This table covers 8 crystals of four elements. For each of them it gives the elastic constant C12 and band gap. The values come from r2SCAN+D3(BJ)-ATM calculations run in the unnamed plane-wave code.

```
crystal	C12 (GPa)	band gap (eV)
La2YAl3O9 (P-3m1)	121	3.784
AlBPN (P3m1)	85	1.569
KLaHf2O6 (P4/mmm)	74	4.047
LaTaSi2O8 (I-4m2)	53	3.440
WMoSe2S2 (P-6m2)	51	0.913
Ga3InTeSe3 (P3m1)	23	0.817
KBa4Sb3O (I4/mcm)	12	1.320
KBa4Bi3O (I4/mcm)	12	1.085
```

The table shows a tendency. A larger band gap usually comes with a higher elastic constant C12. Compare KBa4Sb3O with WMoSe2S2. KBa4Sb3O has the larger band gap of the two, 1.320 eV against 0.913 eV. Its elastic constant C12 is still lower, 12 GPa against 51 GPa. This pair is an exception. Split the table into the 3 crystals that contain lanthanum and the others. The mean elastic constant C12 is 83 GPa in the first group. It is 37 GPa in the second.